**Calculated maximum gap near the Fermi level and maximum atomic spin moment for nitrogen-doped crystals**

Listed are 13 nitrogen-doped crystals with their maximum gap near the Fermi level and maximum atomic spin moment, as calculated in CP2K with PBE. These calculations used structures relaxed previously with r2SCAN.

```
crystal    crystal structure                     defect  max. gap near the Fermi level (eV)  max. spin moment of an atom (μB)
MgSb2O6             P4_2/mnm  N-doped, cell of 36 atoms                                1.28                             0.934
SrCaO2                  R-3m  N-doped, cell of 28 atoms                                2.04                             0.914
Zr3TiO8                I-42m  N-doped, cell of 24 atoms                                1.33                             0.903
CaSeO4                I4_1/a  N-doped, cell of 24 atoms                                1.78                             0.893
NbAlO4                  Pbcn  N-doped, cell of 48 atoms                                1.17                             0.877
ZrTiPb2O6               I4mm  N-doped, cell of 30 atoms                                1.11                             0.854
Na2MoO4               spinel  N-doped, cell of 28 atoms                                2.67                             0.840
Mg2SiO4                P-3m1  N-doped, cell of 42 atoms                                3.97                             0.773
Ta2O5                   Cmmm  N-doped, cell of 28 atoms                                1.19                             0.752
WMoO6                   P4cc  N-doped, cell of 32 atoms                                0.40                             0.739
KAuS                    Cmcm  N-doped, cell of 24 atoms                                1.18                             0.717
Sc2AlGaO6                 Cm  N-doped, cell of 40 atoms                                1.82                             0.708
HfO2                P4_2/nmc  N-doped, cell of 24 atoms                                3.12                             0.691
```

Of the crystals listed, N-doped Mg2SiO4 had the largest maximum gap near the Fermi level, 3.97 eV, and N-doped WMoO6 the smallest maximum gap near the Fermi level, 0.40 eV. The maximum gap near the Fermi level and the maximum atomic spin moment did not follow each other in any clear way here.